Table of volume per atom and effective electron mass for crystals of space group P4/nmm

Below are the volume per atom and effective electron mass of 8 crystals of space group P4/nmm. All values come from calculations with r2SCAN in VASP.

```
crystal  volume per atom (Å³)  electron mass (mₑ)
KLaTiO4                 14.20                 0.9
LaCuSO                  16.86                 0.6
BaBrF                   25.43                 0.5
SrBrF                   21.97                 0.5
GeClF                   17.22                 0.5
RbLiSe                  26.54                 0.3
KMgP                    24.87                 0.2
NaSrP                   32.80                 0.2
```

Of the crystals in the table, NaSrP has the largest volume per atom (32.80 Å³) and KLaTiO4 has the smallest volume per atom (14.20 Å³). The effective electron mass mostly runs against the volume per atom: crystals with a larger volume per atom generally show a smaller effective electron mass. The trend does not hold for RbLiSe and KMgP. Although RbLiSe has the larger volume per atom, 26.54 Å³ compared with 24.87 Å³, its effective electron mass of 0.3 mₑ is larger than that of KMgP, 0.2 mₑ.